We report the transverse speed of sound, minimum direct gap and elastic constant C11 of 10 crystals that contain arsenic. All values were obtained from PBE+D3(BJ) calculations performed with GPAW 26.7.0.

<table>
<tr><th>crystal</th><th>structure</th><th>transverse speed of sound (km/s)</th><th>minimum direct gap (eV)</th><th>C11 (GPa)</th></tr>
<tr><td>Al2GaAs2P</td><td>I-4m2</td><td>3.35</td><td>1.41</td><td>143.81</td></tr>
<tr><td>Al3As2P</td><td>P3m1</td><td>3.58</td><td>2.19</td><td>143.21</td></tr>
<tr><td>GaAs</td><td>zinc blende</td><td>2.83</td><td>0.39</td><td>107.57</td></tr>
<tr><td>Al3SbAs2</td><td>I-4m2</td><td>3.01</td><td>1.22</td><td>121.49</td></tr>
<tr><td>Al3AsP2</td><td>P3m1</td><td>3.96</td><td>2.42</td><td>151.88</td></tr>
<tr><td>Mg2AsBr</td><td>R3m</td><td>1.85</td><td>0.18</td><td>64.01</td></tr>
<tr><td>Ga3As2P</td><td>P3m1</td><td>3.02</td><td>0.73</td><td>141.50</td></tr>
<tr><td>AlAs</td><td>zinc blende</td><td>3.29</td><td>2.01</td><td>109.06</td></tr>
<tr><td>In3AsP2</td><td>I-4m2</td><td>2.43</td><td>0.30</td><td>109.46</td></tr>
<tr><td>Al3AsP2</td><td>I-4m2</td><td>3.95</td><td>1.85</td><td>152.24</td></tr>
</table>

- Crystals with a larger minimum direct gap tend to have a higher transverse speed of sound.
- This tendency is not without exceptions. Although Al3As2P has the larger minimum direct gap (2.19 eV against 1.85 eV for Al3AsP2 (I-4m2)), its transverse speed of sound of 3.58 km/s is lower than that of Al3AsP2 (I-4m2), 3.95 km/s.
- The 6 crystals that contain aluminium have a mean transverse speed of sound of 3.52 km/s, compared with 2.53 km/s for the remaining entries.
- Among the crystals considered, Al3AsP2 (P3m1) has the highest transverse speed of sound (3.96 km/s), while Mg2AsBr has the lowest (1.85 km/s).